Calculated volume per atom and density of crystals of space group Pmm2

Below are the volume per atom and density of 6 crystals of space group Pmm2. The values come from PBE calculations done in VASP, not from measurement. Unlike the other columns, the mean atomic mass is simply worked out from the formula.

```json
[
  {"crystal": "NiAg5Sn2", "mean atomic mass (u)": 104.4, "volume per atom (Å³)": 18.289, "density (g/cm³)": 9.5},
  {"crystal": "In3Ag4Sn", "mean atomic mass (u)": 111.8, "volume per atom (Å³)": 22.099, "density (g/cm³)": 8.4},
  {"crystal": "In4CuAg3", "mean atomic mass (u)": 105.8, "volume per atom (Å³)": 21.306, "density (g/cm³)": 8.2},
  {"crystal": "ZrGeSn2O8", "mean atomic mass (u)": 44.1, "volume per atom (Å³)": 11.544, "density (g/cm³)": 6.3},
  {"crystal": "Zr3NbO8", "mean atomic mass (u)": 41.2, "volume per atom (Å³)": 11.377, "density (g/cm³)": 6.0},
  {"crystal": "CsAlSO", "mean atomic mass (u)": 52.0, "volume per atom (Å³)": 23.066, "density (g/cm³)": 3.7}
]
```

The mean atomic mass and the volume per atom broadly follow each other in this table: where one is higher, the other is mostly larger. An example that does not fit is In4CuAg3, whose mean atomic mass (105.8 u) is higher than that of CsAlSO (52.0 u), although its volume per atom (21.306 Å³) is smaller than that of CsAlSO (23.066 Å³). Splitting the table helps here: 3 crystals contain oxygen, with a mean volume per atom of 15.329 Å³, while the other crystals average 20.565 Å³. The largest volume per atom belongs to CsAlSO, at 23.066 Å³. The smallest belongs to Zr3NbO8, at 11.377 Å³.